# Calculated band gap, minimum optical phonon frequency and maximum zone-centre phonon frequency without LO shift for crystals that contain tin

The table lists band gap, minimum optical phonon frequency and maximum zone-centre phonon frequency without LO shift for 7 crystals that contain tin. All values were calculated at the r2SCAN level with VASP 6.6.1.

```
crystal	band gap (eV)	min. optical phonon at Γ (cm⁻¹)	max. phonon at Γ, no LO shift (cm⁻¹)
SnSb (P6/mmm)	0.00	32.00	125.55
GeSnO4 (F-43m)	2.80	-132.82	1045.64
RuSn2 (rutile)	0.00	47.28	256.32
Ag3Sn (I4/mmm)	0.00	81.43	138.64
Si11Sn (P-4m2)	0.47	70.61	503.93
ThNiSn (half-Heusler)	0.45	142.31	153.11
BeSnP2 (I-42d)	1.22	106.42	565.81
```

In most cases, the larger the band gap, the higher the maximum zone-centre phonon frequency without LO shift. ThNiSn and RuSn2 do not follow this tendency. The band gap of ThNiSn is larger (0.45 eV vs. 0.00 eV), yet its maximum zone-centre phonon frequency without LO shift is lower than that of RuSn2 (153.11 cm⁻¹ vs. 256.32 cm⁻¹). Imaginary phonon frequencies are stored as negative values. If a structure has at least one, it is not stable in the form listed.